This section turns to 7 films with (110) faces, whose work function, surface energy and mean nearest-neighbour distance were computed with PBE as implemented in Quantum ESPRESSO and are listed in the table that follows.

| crystal | crystal structure | film | work function (eV) | surface energy (J/m²) | mean nearest-neighbour distance (Å) |
|---|---|---|---|---|---|
| K2InTl(110) | F-43m | 8.7 Å | 2.06 | 0.2 | 3.41 |
| NbN(110) | I4_1md | 4.1 Å | 2.87 | 2.6 | 2.09 |
| InBi(110) | zinc blende | 19.3 Å | 4.14 | 0.3 | 2.96 |
| ZnNi(110) | P4/mmm | 7.7 Å | 4.47 | 1.6 | 2.49 |
| Nb(110) | bcc | 11.7 Å | 4.55 | 2.1 | 2.80 |
| FeRu2Si(110) | Heusler | 8.3 Å | 4.74 | 2.2 | 2.51 |
| AlPt(110) | CsCl type | 19.7 Å | 4.78 | 1.0 | 2.64 |

On the whole, crystals with a higher surface energy tend to have a smaller mean nearest-neighbour distance, although the tendency is not without exceptions. The comparison between Nb(110) and ZnNi(110) does not fit this picture. The surface energy of Nb(110) is 2.1 J/m², higher than the 1.6 J/m² of ZnNi(110), but the mean nearest-neighbour distance of Nb(110) is larger, at 2.80 Å compared with 2.49 Å. Within this set, K2InTl(110) has the largest mean nearest-neighbour distance, at 3.41 Å, whereas NbN(110) has the smallest mean nearest-neighbour distance, at 2.09 Å.